Values of formation energy and lattice parameter a in crystals of space group P3m1 that contain arsenic

The table below lists the formation energy and lattice parameter a of 17 crystals of space group P3m1 that contain arsenic, all calculated with r2SCAN+D3(BJ) in GPAW 26.7.0.

```
crystal,formation energy (eV/atom),a (Å)
Al4AsP3,-0.6902,3.89
Al3AsP2,-0.6836,3.91
Al3GaAs2P2,-0.6093,3.92
Al3InAs2P2,-0.5555,3.99
GaAlAs2,-0.5115,3.99
Ga3AsP2,-0.4753,3.90
Ga3AlAs4,-0.4719,3.99
Ga2AsP,-0.4550,3.91
Al3SbAs2,-0.4443,4.11
Al3BAs2P2,-0.4017,3.76
In3AsP2,-0.3682,4.20
In2AsP,-0.3624,4.21
In3SbAs2,-0.3003,4.40
AlIn2Sb2As,-0.2734,4.42
Bi5AsTe5Se4,-0.2623,4.22
GaIn2Sb2As,-0.2514,4.40
In2BSb2As,0.1080,4.19
```

The lattice parameter a ranges from 3.76 Å for Al3BAs2P2 to 4.42 Å for AlIn2Sb2As. Crystals with a larger lattice parameter a tend to have a higher formation energy as well, though not necessarily without exceptions. The trend does not hold for Al3InAs2P2 and Al3BAs2P2. Although the lattice parameter a of Al3InAs2P2 is larger (3.99 Å versus 3.76 Å), its formation energy (−0.5555 eV/atom) is lower than that of Al3BAs2P2 (−0.4017 eV/atom). Down the group, the lattice parameter a shows no steady trend: Al3AsP2 3.91 Å, Ga3AsP2 3.90 Å, In3AsP2 4.20 Å. It should be kept in mind that calculations like these do not show whether each of these crystals can be made, and some have so far existed only on paper.